A table of minimum direct gap and formation energy for crystals of four elements

Here we look at 9 crystals of four elements. For each of them the table gives the minimum direct gap and formation energy, calculated with PBE in VASP.

\begin{tabular}{lrr}
\hline
crystal & minimum direct gap (eV) & formation energy (eV/atom) \\
\hline
KLaSn2O6 (I-42m) & 1.39 & -2.09 \\
Sr2ZrPbO6 (Amm2) & 1.10 & -2.45 \\
Sc2CdSi2O8 (P-3c1) & 3.76 & -2.76 \\
MgPbTeSe (R3m) & 0.94 & -0.72 \\
Cs2BaPbCl6 (P4/mmm) & 2.86 & -1.91 \\
Zr6TiGeO16 (C2) & 3.59 & -3.17 \\
KLiHfN2 (P-4m2) & 2.56 & -0.92 \\
Y2ScInO6 (R3) & 3.81 & -3.05 \\
CsRbSn2Cl6 (P4/mmm) & 1.01 & -1.45 \\
\hline
\end{tabular}

The minimum direct gap of Y2ScInO6, 3.81 eV, is the largest in the table, while that of MgPbTeSe, 0.94 eV, is the smallest. If we compare the minimum direct gap with the formation energy, we see a general tendency for a larger minimum direct gap to come with a lower formation energy.

The tendency is not without exceptions. Compare Cs2BaPbCl6 with Sr2ZrPbO6: the minimum direct gap of Cs2BaPbCl6, 2.86 eV, is larger than the 1.10 eV of Sr2ZrPbO6, and yet the formation energy of Cs2BaPbCl6, -1.91 eV/atom, is higher than that of Sr2ZrPbO6, -2.45 eV/atom. The 3 crystals that contain lead have a mean minimum direct gap of 1.63 eV, while the others average 2.69 eV.